Calculations with LDA, carried out in SIESTA 5.4.2, yielded the formation energy, density and mean nearest-neighbour distance of the 11 crystals of three elements shown in the table. The mean atomic mass is not a result of the calculations but follows from the chemical formula.

| crystal | structure | formation energy (eV/atom) | density (g/cm³) | mean nearest-neighbour distance (Å) | mean atomic mass (u) |
|---|---|---|---|---|---|
| Li7TaS6 | R3 | -1.357 | 3.1 | 2.36 | 30.1 |
| Si9SnC2 | Cm | 0.234 | 3.2 | 2.08 | 33.0 |
| NaMgSb | P4/nmm | -0.536 | 3.6 | 2.94 | 56.4 |
| Cs2CuCl4 | I4/mmm | -1.693 | 4.1 | 2.66 | 67.3 |
| CdZnS2 | P-6m2 | -0.609 | 4.8 | 2.42 | 60.5 |
| PdSb2S6 | C2/m | -0.301 | 4.9 | 2.38 | 60.3 |
| Sr4Te3Se | Pm-3m | -1.929 | 5.1 | 3.22 | 101.5 |
| Ge3TeS2 | I4/mmm | -0.289 | 5.3 | 2.66 | 68.3 |
| GaInTe2 | R3m | -0.280 | 5.8 | 2.67 | 109.9 |
| Ti2AlSb | Pmmm | -0.343 | 6.0 | 2.81 | 61.1 |
| TaCo6W | P-6m2 | -0.290 | 13.5 | 2.44 | 89.8 |

The highest density in the table is found for TaCo6W (13.5 g/cm³), the lowest for Li7TaS6 (3.1 g/cm³). As a rule, crystals whose mean atomic mass is higher also have a higher density. An exception is formed by Sr4Te3Se and Ti2AlSb: Sr4Te3Se has the higher mean atomic mass (101.5 u against 61.1 u), yet its density is lower (5.1 g/cm³ against 6.0 g/cm³). The lower density of Sr4Te3Se compared with Ti2AlSb, despite its heavier atoms, is explained by the greater volume per atom, 33.3 Å³ against 16.9 Å³. A further exception is formed by Cs2CuCl4 and PdSb2S6: Cs2CuCl4 has the higher mean atomic mass of the two (67.3 u against 60.3 u), yet its density is lower than that of PdSb2S6 (4.1 g/cm³ against 4.9 g/cm³). Although the atoms of Cs2CuCl4 are heavier on average than those of PdSb2S6, Cs2CuCl4 is the less dense of the two. This is because its atoms take up more room, with a volume per atom of 27.3 Å³ compared with 20.5 Å³.